Substitution energy, distance to the site's neighbours and change in volume per atom of cadmium-doped crystals

For this exercise I calculated the substitution energy, distance to the site's neighbours and change in volume per atom of 11 cadmium-doped crystals with PET-OMat-S, running UPET, and collected the results in the table below.

```
crystal	crystal structure	defect	substitution energy (eV)	mean distance to neighbours (Å)	change in volume (%)
InAg3	Cu3Au type	Cd-doped, cell of 32 atoms	0.1	3.03	0.898
In2SnTe	I-42d	Cd-doped, cell of 32 atoms	0.3	2.87	-0.412
ReSi	P2_13	Cd-doped, cell of 32 atoms	2.3	2.82	1.217
InAlSb2	R3m	Cd-doped, cell of 28 atoms	0.4	2.81	-0.278
AlGa2InSb4	Pmm2	Cd-doped, cell of 32 atoms	0.4	2.81	0.832
Al4Cu3	C2/m	Cd-doped, cell of 35 atoms	0.6	2.79	1.221
Al3InSb3As	R3m	Cd-doped, cell of 32 atoms	0.3	2.77	-0.464
Cu3Sn	P6_3/mmc	Cd-doped, cell of 24 atoms	0.1	2.76	-0.765
MoP2	Cmc2_1	Cd-doped, cell of 36 atoms	3.8	2.67	2.389
FeCo	CsCl type	Cd-doped, cell of 32 atoms	1.1	2.59	2.046
ScAlGa2O6	R3	Cd-doped, cell of 40 atoms	3.4	2.27	3.112
```

The largest change in volume per atom in the table belongs to Cd-doped ScAlGa2O6 (3.112 %), the smallest to Cd-doped Cu3Sn (−0.765 %). A higher substitution energy tends to come with a larger change in volume per atom here, although the pattern is not strict. Among the exceptions I count Cd-doped In2SnTe and Cd-doped InAg3. Here the crystal with the higher substitution energy, Cd-doped In2SnTe (0.3 eV against 0.1 eV), has the smaller change in volume per atom (−0.412 % against 0.898 %). If I take only the 5 crystals that contain indium, the mean change in volume per atom is 0.115 %. Without them it is 1.537 %. The defects are neutral, and their energies are given for atoms exchanged with the pure elements.